We ran r2SCAN calculations in the unnamed code for 16 crystals of space group R3m that contain arsenic and report their mean nearest-neighbour distance and density in the following table. The column with the mean atomic mass needs no calculation, since the formula fixes it. Whether all of these crystals can be made is not something these calculations answer. Some of them exist only on paper.

| crystal | mean nearest-neighbour distance (Å) | density (g/cm³) | mean atomic mass (u) |
|---|---|---|---|
| Ga4BSb2As3 | 2.4131 | 5.471 | 75.8 |
| B5As2PN2 | 1.7625 | 4.296 | 26.3 |
| CdSnAsP | 2.5338 | 5.152 | 84.3 |
| Al5As2P2N | 2.2488 | 3.108 | 36.1 |
| Tl3AsS3 | 2.5956 | 6.724 | 112.0 |
| AlCdAsS | 2.4016 | 4.289 | 61.6 |
| AgAsSeS | 2.6688 | 6.044 | 73.5 |
| ZnGaAsS | 2.3756 | 4.726 | 60.5 |
| Ga2In3As5 | 2.5286 | 5.442 | 85.9 |
| AlInAs2 | 2.5006 | 4.737 | 72.9 |
| Ga2AsP | 2.3843 | 4.745 | 61.3 |
| GaIn2As2P5 | 2.4129 | 4.318 | 60.4 |
| BePbAs2 | 2.4150 | 6.433 | 91.5 |
| ZnAl4As4Se | 2.4352 | 4.009 | 55.2 |
| Ga5As2P3 | 2.3774 | 4.628 | 59.1 |
| Ga2In5As7 | 2.5661 | 5.465 | 88.4 |

At the top of the range in mean nearest-neighbour distance sits AgAsSeS with 2.6688 Å, and at the bottom B5As2PN2 with 1.7625 Å. In most cases, the crystal with the larger mean nearest-neighbour distance also has the higher mean atomic mass. Against the tendency, the mean atomic mass of AgAsSeS is lower than that of BePbAs2 (73.5 u against 91.5 u), even though AgAsSeS has the larger mean nearest-neighbour distance (2.6688 Å against 2.4150 Å). Although the mean nearest-neighbour distance of BePbAs2 (2.4150 Å) is close to that of ZnAl4As4Se (2.4352 Å), their mean atomic mass differs clearly, 91.5 u for BePbAs2 and 55.2 u for ZnAl4As4Se.